**Point defects in crystals that contain aluminium and their distance to the site's neighbours and density of states near the Fermi level**

Below you'll find 19 point defects in crystals that contain aluminium with their distance to the site's neighbours and density of states near the Fermi level. These are calculated values. The method was PBEsol, run in the unnamed plane-wave code.

| crystal | crystal structure | defect | mean distance to neighbours (Å) | DOS within 0.4 eV of the Fermi level (states/eV per atom) |
|---|---|---|---|---|
| MnAlCo2 | Heusler | 6.25% Ni | 2.454 | 0.61 |
| AlPt3 | Cu3Au type | Pd-doped, cell of 32 atoms | 2.735 | 0.60 |
| CaAl2 | cubic Laves | Cd-doped, cell of 48 atoms | 2.847 | 0.51 |
| ScAl2 | cubic Laves | 12.5% Hf | 3.132 | 0.51 |
| AlNi | CsCl type | Sc-doped, cell of 32 atoms | 2.667 | 0.50 |
| Al4CoNiPt2 | Amm2 | Fe-doped, +1.5% biaxial strain in the (001) plane, cell of 32 atoms | 2.728 | 0.48 |
| AlRu | CsCl type | 25% Sb | 2.624 | 0.47 |
| Al5Ni3 | C2/m | 8.33% Fe | 2.637 | 0.45 |
| Sr2AlGa3Au4 | C222 | Ag-doped, cell of 30 atoms | 2.623 | 0.44 |
| TiTaAl4 | Amm2 | Cd-doped, cell of 36 atoms | 2.837 | 0.43 |
| Al | I4/mmm | 3.12% Ir | 2.763 | 0.40 |
| Ti5Al2C3 | R-3m | 11.1% N | 2.100 | 0.35 |
| Al2Cu | Cmcm | Ga-doped, cell of 36 atoms | 2.747 | 0.34 |
| Al3Cu4 | R-3m | 8.33% Ge | 2.720 | 0.31 |
| Ta4AlC3 | P6_3/mmc | 4.17% Ti | 2.192 | 0.29 |
| Al3Cu2 | P-3m1 | Ge-doped, cell of 30 atoms | 2.526 | 0.28 |
| Al3Ir | P6_3/mmc | 16.7% Ga | 2.754 | 0.25 |
| AlCu | C2/m | 20% Sn | 2.804 | 0.25 |
| AlP | NiAs type | 4.17% Si | 2.563 | 0.22 |

For distance to the site's neighbours, ScAl2 with 12.5% Hf is at the top with 3.132 Å. Ti5Al2C3 with 11.1% N is at the bottom with 2.100 Å. Distance to the site's neighbours and density of states near the Fermi level don't seem to be related here in any clear way. Similar distance to the site's neighbours doesn't mean similar density of states near the Fermi level here. Pd-doped AlPt3 and Ga-doped Al2Cu have 2.735 Å and 2.747 Å for the first, and 0.60 states/eV per atom and 0.34 states/eV per atom for the second.